Here we have 8 crystals of space group Cmmm, and for each one the table lists the volume per atom and formation energy, which we calculated with PBEsol in VASP 6.6.1.

```
crystal     volume per atom (Å³)  formation energy (eV/atom)
CsInI4                    49.833                       −0.96
AlFe2As3O9                10.188                       −1.02
Al3Ni2Cu                  12.073                       −0.54
NbPO4                      9.425                       −2.16
TiNb7N8                   10.351                       −1.31
SrCaGa8                   20.082                       −0.42
TaNb3Se8                  22.701                       −0.65
ZnCd3Te4                  26.405                       −0.23
```

A crystal with a higher formation energy here usually also has a larger volume per atom, though it isn't a strict rule. Not every crystal fits, though. SrCaGa8 has a formation energy of −0.42 eV/atom against −0.96 eV/atom for CsInI4, but its volume per atom, at 20.082 Å³, is smaller than the 49.833 Å³ of CsInI4.

The formation energy spans from −2.16 eV/atom for NbPO4 up to −0.23 eV/atom for ZnCd3Te4. For the formation energy, the 3 crystals that contain niobium give a mean of −1.37 eV/atom, and all the others a mean of −0.63 eV/atom.